Listed here are 13 crystals that contain barium together with their formation energy, band gap and volume per atom. The calculations used TPSS as implemented in VASP 6.6.1.

| crystal | formation energy (eV/atom) | band gap (eV) | volume per atom (Å³) |
|---|---|---|---|
| Ba2CaN2 (I4/mmm) | -0.3334 | 0.00 | 25.833 |
| BaAu2 (P6/mmm) | -0.6518 | 0.00 | 27.909 |
| BaPbAsI (Pmm2) | -0.7134 | 0.22 | 51.532 |
| BaPtGe (P-6m2) | -0.7430 | 0.00 | 26.490 |
| BaPtSb (P-6m2) | -0.9198 | 0.00 | 29.653 |
| BaTaNO2 (P4/mmm) | -2.3744 | 0.39 | 13.949 |
| BaSrCl4 (P4/mmm) | -2.5949 | 5.51 | 31.292 |
| Ba2TaInO6 (P4/mmm) | -2.6866 | 0.72 | 14.600 |
| Ba2TaGaO6 (P4/mmm) | -2.7816 | 1.23 | 13.415 |
| Ba2LaTaO6 (P4/mmm) | -2.8862 | 0.00 | 16.823 |
| Ba2TaAlO6 (P4/mmm) | -3.0528 | 0.92 | 12.960 |
| BaCaTi2O6 (Amm2) | -3.1851 | 2.04 | 12.313 |
| Ba3ZrTi2O9 (Amm2) | -3.2566 | 2.54 | 13.769 |

Volume per atom ranges from 12.313 Å³ for BaCaTi2O6 up to 51.532 Å³ for BaPbAsI. On the whole, volume per atom follows formation energy: where the formation energy is higher, the volume per atom tends to be larger. The trend does not hold for Ba2CaN2 and BaSrCl4. Although the formation energy of Ba2CaN2 is higher (-0.3334 eV/atom versus -2.5949 eV/atom), its volume per atom is smaller (25.833 Å³ versus 31.292 Å³). For the 7 entries that contain oxygen, the mean volume per atom comes to 13.976 Å³, while the rest come to 32.118 Å³.